Calculated maximum zone-centre phonon frequency without LO shift and bulk modulus for crystals of space group Pmm2

The table below lists the maximum zone-centre phonon frequency without LO shift and bulk modulus of 11 crystals of space group Pmm2, calculated with EAM in LAMMPS.

\begin{tabular}{lrr}
\hline
crystal & max. phonon at Γ, no LO shift (cm⁻¹) & bulk modulus (GPa) \\
\hline
AgAuPt2 & 193 & 205.0 \\
Fe3Pd5 & 244 & 184.2 \\
Ni6PdPt & 285 & 181.8 \\
Fe2CoNi3Pt2 & 289 & 181.0 \\
Co4Ni5Cu3 & 310 & 168.3 \\
Fe2Ni2Pd3Pt & 249 & 165.9 \\
Fe3NiPdPt & 262 & 159.3 \\
Fe3CoNi7Pd & 301 & 153.4 \\
Ni2AgAu & 223 & 137.7 \\
Fe3Cu5 & 279 & 136.0 \\
CoCu3 & 277 & 135.5 \\
\hline
\end{tabular}

We found no clear connection between the bulk modulus and the maximum zone-centre phonon frequency without LO shift of these crystals. The maximum zone-centre phonon frequency without LO shift was highest for Co4Ni5Cu3 (310 cm⁻¹) and lowest for AgAuPt2 (193 cm⁻¹).